Calculated Fermi velocity and density of states near the Fermi level for a set of crystals that contain germanium

For 14 crystals that contain germanium, the Fermi velocity and density of states near the Fermi level given here were obtained from calculations with revPBE, performed in GPAW. Structural relaxation preceded these calculations and was performed with PBEsol.

| crystal | structure | mean Fermi velocity (×10⁵ m/s) | DOS within 0.2 eV of the Fermi level (states/eV per atom) |
|---|---|---|---|
| SnGeSiC | Pmm2 | 8.458 | 0.27 |
| GeSnPbC | Pmm2 | 6.763 | 0.32 |
| Ge2SnAs | Pmm2 | 9.565 | 0.39 |
| AlGe2Sn | Pmm2 | 9.501 | 0.40 |
| GeC | rock salt | 7.048 | 0.41 |
| ZrGeSnC | Pmm2 | 4.673 | 0.46 |
| IrRuSiGe | P4mm | 4.997 | 0.47 |
| Ge2SnPb | Pmm2 | 9.135 | 0.48 |
| TaGaGeC | R3m | 4.468 | 0.50 |
| TaIrRuGe | P4mm | 5.727 | 0.51 |
| IrRuGePb | P4mm | 3.991 | 0.57 |
| TaGe2Pb | P-4m2 | 4.756 | 0.61 |
| VGaGeC | R3m | 2.852 | 0.68 |
| NiIrRuGe | P4mm | 3.007 | 0.96 |

The density of states near the Fermi level ranges from 0.27 states/eV per atom for SnGeSiC to 0.96 states/eV per atom for NiIrRuGe. In general, the Fermi velocity tends to be lower where the density of states near the Fermi level is higher. One deviation concerns Ge2SnPb and GeSnPbC. The density of states near the Fermi level is higher for Ge2SnPb, at 0.48 states/eV per atom against 0.32 states/eV per atom, but the Fermi velocity of Ge2SnPb, 9.135 ×10⁵ m/s, is higher than that of GeSnPbC, 6.763 ×10⁵ m/s. A comparison of averages gives a mean density of states near the Fermi level of 0.39 states/eV per atom for the 6 crystals that contain tin, against 0.59 states/eV per atom for all other entries.